The table below gives calculated values of the electronic permittivity and Poisson's ratio for 10 crystals that contain rubidium. All calculations used r2SCAN as implemented in the unnamed code.

```
crystal             structure  electronic relative permittivity  Poisson's ratio
Rb2KTa2NbO9              P3m1                               4.8             0.38
Rb2KTa3O9                P3m1                               4.8             0.36
RbCdF3       cubic perovskite                               2.3             0.32
Cs3RbF4                 Pm-3m                               2.2             0.32
CsRb3F4                 Pm-3m                               2.1             0.31
RbF                 rock salt                               2.0             0.30
CsRbPb2Cl6             Pmn2_1                               3.2             0.30
Rb2SnCl6                Fm-3m                               2.7             0.27
CsRbSnCl6               F-43m                               2.7             0.27
CsRb3H4                 Pm-3m                               2.7             0.21
```

In the present data, electronic permittivity and Poisson's ratio vary largely independently of each other.

Some of these crystals exist only on paper, and calculations of this kind cannot tell whether all of them can be made.